Here is a table of 12 crystals that contain oxygen with their Young's modulus, Poisson's ratio, minimum optical phonon frequency and volume per atom, all calculated with PET-OMat-S in UPET.

```
crystal           structure  Young's modulus (GPa)  Poisson's ratio  min. optical phonon at Γ (cm⁻¹)  volume per atom (Å³)
HfVO4                    Cm                  136.7             0.33                             99.3                 13.59
PbAs2O6               P-31m                  142.9             0.29                             78.8                 13.26
Zn4CdO5               I-4m2                   96.5             0.37                             59.1                 13.22
SrTiO3     cubic perovskite                  266.0             0.24                           -131.0                 12.26
Hf2TiNbO8              Cmm2                  249.7             0.30                             95.8                 12.12
LiMn2CuO4               P-1                   96.0             0.34                           -111.3                 12.09
TaIrO4               P2_1/c                  260.2             0.32                           -121.6                 11.64
TiNbO4               I4_1md                  212.4             0.32                            116.8                 11.55
MgAlInO4                R3m                  176.2             0.31                            117.7                 11.53
TaFeO4               P2_1/c                  174.5             0.35                             65.9                 11.52
ZrVO4                    Pc                  218.7             0.31                            133.9                 11.09
Mn2Ni3O5               R-3m                  215.1             0.28                             93.0                 10.21
```

- At the top end of the Young's modulus column sits SrTiO3 with 266.0 GPa. At the bottom end sits LiMn2CuO4 with 96.0 GPa.
- If you compare Poisson's ratios and Young's moduli, the crystals with the higher Poisson's ratios mostly have the lower Young's moduli.
- An example that does not fit is TaIrO4 against PbAs2O6: 0.32 against 0.29 in Poisson's ratio, but 260.2 GPa against 142.9 GPa in Young's modulus, so the Young's modulus of TaIrO4 is higher.

In the table of phonon frequencies, a negative value stands for an imaginary frequency. When one appears, the structure is not stable in this form.